### Mean nearest-neighbour distance and band gap of crystals of space group C2/m that contain iodine

Below are 7 crystals of space group C2/m that contain iodine. For each, the mean nearest-neighbour distance and band gap are given. The values come from rVV10 calculations in the unnamed plane-wave code.

| crystal | mean nearest-neighbour distance (Å) | band gap (eV) |
|---|---|---|
| FeI2 | 2.832 | 0.0 |
| SiSI2 | 2.442 | 0.0 |
| CoI2 | 2.698 | 0.0 |
| NiI2 | 2.762 | 0.2 |
| BiI | 3.136 | 0.4 |
| ThTe2I2 | 3.034 | 0.5 |
| MnI2 | 2.910 | 1.2 |

The band gap and the mean nearest-neighbour distance tend to rise together. A larger band gap usually comes with a larger mean nearest-neighbour distance. Not every pair fits. For MnI2 the band gap is 1.2 eV and the mean nearest-neighbour distance is 2.910 Å. For BiI they are 0.4 eV and 3.136 Å. The mean nearest-neighbour distance of MnI2 is smaller, although its band gap is larger.